We compute the outward shift of the neighbours and defect formation energy of 13 point defects in crystals that contain selenium with MACE-MPA-0, using MACE 0.3.16, and collect the results in the table.

\begin{tabular}{lrrrr}
\hline
crystal & crystal structure & defect & mean outward shift of neighbours (Å) & defect formation energy (eV) \\
\hline
RbLuSe2 & R-3m & Lu vacancy, cell of 27 atoms & 0.216 & 6.756 \\
FeSe2 & Pnnm & Se-on-Fe antisite, cell of 24 atoms & 0.244 & 3.671 \\
Zn3Ga2Se6 & R3 & Ga vacancy (site 1 of 2), cell of 43 atoms & -0.116 & 3.555 \\
LiGaSe2 & R3m & Ga vacancy, cell of 27 atoms & -0.269 & 2.946 \\
Rh3Pb2Se2 & R-3m & Rh-on-Pb antisite (6-fold site), cell of 28 atoms & 0.129 & 1.789 \\
CdHgSeS & Pmm2 & Se vacancy, cell of 31 atoms & -0.092 & 1.718 \\
Mg3Cd3Se2S4 & Cm & Cd-on-Mg antisite (next to 5 S and 1 Se), cell of 36 atoms & 0.063 & 1.714 \\
FeCu2SnSe4 & I-42m & Sn vacancy, cell of 31 atoms & -0.085 & 1.540 \\
GeSb2Te3Se & – & Se-on-Sb antisite (site 1 of 2), sheet, cell of 28 atoms & 0.076 & 1.049 \\
Cu3Se2 & P-42\_1m & Cu vacancy (7-fold site), cell of 29 atoms & -0.058 & 0.457 \\
Be3CdSe3S & R3m & Se-on-S antisite, cell of 32 atoms & 0.096 & 0.366 \\
ZrTiTe2Se2 & – & Se-on-Te antisite (next to 1 Ti and 2 Zr), sheet, cell of 36 atoms & -0.042 & -0.527 \\
Hf4Te4SeS3 & – & Se-on-Te antisite (site 1 of 2), sheet, cell of 36 atoms & -0.039 & -0.697 \\
\hline
\end{tabular}

In this table, the outward shift of the neighbours and the defect formation energy show no clear relation. The outward shift of the neighbours reaches its maximum for the Se-on-Fe antisite in FeSe2 (0.244 Å) and its minimum for the Ga vacancy in LiGaSe2 (-0.269 Å).